**Calculated density of states near the Fermi level and defect formation energy of copper interstitials in crystals that contain arsenic**

So far I have finished 7 copper interstitials in crystals that contain arsenic. The table shows their density of states near the Fermi level and defect formation energy, all calculated with PBEsol in VASP.

\begin{tabular}{lrrrr}
\hline
crystal & crystal structure & defect & DOS within 0.4 eV of the Fermi level (states/eV per atom) & defect formation energy (eV) \\
\hline
GaInAsN & P3m1 & Cu interstitial, cell of 37 atoms & 0.097 & 1.51 \\
Al5AsP2N2 & R3m & Cu interstitial, cell of 31 atoms & 0.143 & 0.92 \\
LuZnCuAs2 & P3m1 & Cu interstitial, cell of 31 atoms & 0.174 & 1.25 \\
ScAs & rock salt & Cu interstitial, cell of 33 atoms & 0.183 & 0.78 \\
Mg3Cu2As2Te & P4/mmm & Cu interstitial, cell of 33 atoms & 0.206 & 0.36 \\
Cu2As & P4/nmm & Cu interstitial, cell of 25 atoms & 0.303 & 0.90 \\
GaIn3Sb2As2 & Pm & Cu interstitial, cell of 33 atoms & 0.385 & 0.47 \\
\hline
\end{tabular}

As far as I can see, the defect formation energy tends to run against the density of states near the Fermi level: where the density of states near the Fermi level is higher, the defect formation energy is usually lower. The trend does not hold for the Cu interstitial in LuZnCuAs2 and the Cu interstitial in Al5AsP2N2. Although the density of states near the Fermi level of the Cu interstitial in LuZnCuAs2 is higher (0.174 states/eV per atom compared with 0.143 states/eV per atom), its defect formation energy of 1.25 eV is higher than the 0.92 eV of the Cu interstitial in Al5AsP2N2. The defect formation energy ranges from 0.36 eV for the Cu interstitial in Mg3Cu2As2Te to 1.51 eV for the Cu interstitial in GaInAsN. I treat the defects as neutral, with energies for atoms exchanged with the pure elements.